Below are the densities of states near the Fermi level of 12 crystals that contain rhenium. They were calculated with VASP, using r2SCAN+rVV10. These calculations started from structures that had already been relaxed with r2SCAN. The mean atomic mass required no calculation. It was determined from the formula of each crystal.

| crystal | structure | mean atomic mass (u) | DOS within 0.2 eV of the Fermi level (states/eV per atom) |
|---|---|---|---|
| InAgRe2 | P4/mmm | 149 | 1.012 |
| GaAgRe2 | P4/mmm | 138 | 0.847 |
| RuRe3 | P2_1/m | 165 | 0.818 |
| MgReN2 | P6_3/mmc | 60 | 0.723 |
| ZnAgRe2 | P4/mmm | 136 | 0.718 |
| FeRe2B2 | P4/mbm | 90 | 0.632 |
| CoRe2B2 | P4/mbm | 91 | 0.604 |
| RuRe2B2 | P4/mbm | 99 | 0.557 |
| OsRe2B2 | P4/mbm | 117 | 0.522 |
| BeReN2 | P6_3/mmc | 56 | 0.517 |
| ZnReN2 | P6_3/mmc | 70 | 0.259 |
| ReB2 | P6_3/mmc | 69 | 0.193 |

A higher mean atomic mass generally went together with a higher density of states near the Fermi level. Against this tendency, the density of states near the Fermi level of OsRe2B2 (0.522 states/eV per atom) was lower than that of MgReN2 (0.723 states/eV per atom), even though its mean atomic mass was higher (117 u against 60 u).

Averaged over the 3 crystals that contain silver, the density of states near the Fermi level was 0.859 states/eV per atom. For the remaining crystals the mean was 0.536 states/eV per atom. InAgRe2 had the highest density of states near the Fermi level in the table (1.012 states/eV per atom), and ReB2 had the lowest density of states near the Fermi level (0.193 states/eV per atom).